Volume per atom and density of crystals that contain ruthenium: calculated values

Below are 8 crystals that contain ruthenium. Their volume per atom and density were computed at the PBEsol level with VASP 6.6.1. The mean atomic mass is not a calculated result. It follows directly from the chemical formula.

```
crystal        structure  volume per atom (Å³)  density (g/cm³)  mean atomic mass (u)
Ti5Al10Ru           P4mm                 15.30              4.1                  38.1
TiAlRu              Amm2                 15.15              6.4                  58.6
Ba4TaNbRu2O12     I4/mmm                 13.09              7.7                  60.9
AlNiRu              Cmcm                 12.54              8.2                  62.2
TiRuMo2C2           Imm2                 11.90              8.5                  60.8
NbRuN2              Pmm2                 10.47              8.8                  55.5
RhRu                C2/m                 13.41             12.6                 102.0
Ta3Ru2            P4/mmm                 15.90             15.6                 149.0
```

Compare any two crystals in the table. In most cases, the one with the higher mean atomic mass also has the higher density. Ba4TaNbRu2O12 and NbRuN2 run against this tendency. Although Ba4TaNbRu2O12 has the higher mean atomic mass (60.9 u, compared with 55.5 u for NbRuN2), its density of 7.7 g/cm³ is lower than the 8.8 g/cm³ of NbRuN2. The density of a crystal is its mean atomic mass divided by its volume per atom. For Ba4TaNbRu2O12 the mean atomic mass is the larger one. Its volume per atom, however, is 13.09 Å³, compared with 10.47 Å³ for NbRuN2. This larger volume makes Ba4TaNbRu2O12 the less dense of the two.